## Calculated gap between filled and empty levels and defect formation energy of point defects in crystals that contain titanium

With PBE in the unnamed code, the gap between filled and empty levels and defect formation energy were calculated for 12 point defects in crystals that contain titanium. The table collects the results.

```
crystal     crystal structure                                           defect  gap between filled and empty levels (eV)  defect formation energy (eV)
Ti3GeO8                  P2/m       Ti vacancy (site 2 of 2), cell of 47 atoms                                       0.0                        14.086
TiO2                    Fd-3m                      O vacancy, cell of 23 atoms                                       0.6                         6.032
Ti3Se2O4                   C2        O vacancy (site 2 of 3), cell of 26 atoms                                       0.7                         5.895
TiSiO4                     P2        O vacancy (site 6 of 6), cell of 35 atoms                                       2.3                         5.382
BaSr2Ti3O9              P-3m1        O vacancy (site 2 of 2), cell of 29 atoms                                       0.0                         4.992
Li2TiF6              P4_2/mnm        F vacancy (site 2 of 2), cell of 35 atoms                                       0.0                         4.874
TiSi2C3                 I-4m2               C-on-Si antisite, cell of 54 atoms                                       0.8                         4.048
Ti2N2O                 Cmc2_1                      N vacancy, cell of 29 atoms                                       0.1                         3.805
Hf3TiO8                 I-42m                 H interstitial, cell of 25 atoms                                       0.0                         2.114
ZrTiN2O                    Cc              Ti-on-Zr antisite, cell of 30 atoms                                       1.7                         0.973
TiVP4O14                   P1  V-on-P antisite (site 2 of 4), cell of 40 atoms                                       0.2                        -0.271
ZrTi3O8                  C222                Ti interstitial, cell of 37 atoms                                       0.1                        -0.368
```

Between defect formation energy and gap between filled and empty levels there is no evident trend across the listed crystals. Of all entries, the Ti vacancy in Ti3GeO8 has the highest defect formation energy (14.086 eV) and the Ti interstitial in ZrTi3O8 the lowest (-0.368 eV). The defects are neutral, and their energies are for atoms exchanged with the pure elements.